This entry recorded the bulk modulus, transverse speed of sound, minimum optical phonon frequency and Poisson's ratio of 15 crystals of space group P3m1 that contain arsenic. All values were calculated at the PET-OMat-S+D3(BJ) level with UPET.

```
crystal       bulk modulus (GPa)  transverse speed of sound (km/s)  min. optical phonon at Γ (cm⁻¹)  Poisson's ratio
Al3As2P                     77.6                             3.530                            61.10           0.2744
Al2Ga4As3P3                 74.4                             3.194                            41.04           0.2593
Al3Ga3As5P                  72.0                             3.096                            38.83           0.2597
Ga2AsP                      72.7                             3.017                            56.45           0.2526
Al3SbAs2                    65.3                             2.969                            49.70           0.2742
Al2GaSbAs2                  62.2                             2.795                            46.64           0.2669
Al2Ga4Sb3As3                58.6                             2.552                            29.39           0.2671
Ga5InAs6                    63.0                             2.545                            31.48           0.2699
AlGa2In3As6                 60.6                             2.375                            27.66           0.2924
GaInAs2                     60.7                             2.338                            40.08           0.2913
In2AsP                      57.6                             2.307                            28.81           0.2947
AlInSbAs                    53.2                             2.272                            34.40           0.2956
Ga4In2Sb3As3                53.6                             2.261                            25.92           0.2772
GaIn5As5P                   56.5                             2.257                            27.94           0.2921
Ga4B2Sb3As3                 63.9                             2.226                            25.02           0.3137
```

The crystals with the higher minimum optical phonon frequency generally also had the higher transverse speed of sound. The tendency did not hold for Al2GaSbAs2 and Al3Ga3As5P. With a higher minimum optical phonon frequency (46.64 cm⁻¹ against 38.83 cm⁻¹), Al2GaSbAs2 nevertheless had the lower transverse speed of sound of the two (2.795 km/s against 3.096 km/s). Al3As2P showed the highest transverse speed of sound in the table (3.530 km/s), while the lowest transverse speed of sound, 2.226 km/s, was found for Ga4B2Sb3As3. These calculations gave no evidence on whether all the crystals can be made, and some are known only on paper.